For 8 crystals of space group I4_1md, the band gaps were calculated with rSCAN in VASP and are given in the table. Before these calculations, the structures were relaxed with r2SCAN. Unlike the other columns, the mean atomic mass is not calculated but taken from the formula.

| crystal | band gap (eV) | mean atomic mass (u) |
|---|---|---|
| TiSiO4 | 1.99 | 23.3 |
| Ba2S3 | 1.88 | 74.2 |
| WSiO4 | 0.74 | 46.0 |
| BaPdTe | 0.53 | 123.8 |
| SrPdTe | 0.24 | 107.2 |
| TiVO4 | 0.00 | 27.1 |
| NbP | 0.00 | 61.9 |
| CaPdTe | 0.00 | 91.4 |

In this set, the mean atomic mass does not follow the band gap in any clear way. Along the series CaPdTe 0.00 eV, SrPdTe 0.24 eV, BaPdTe 0.53 eV, each step down the group raises the band gap.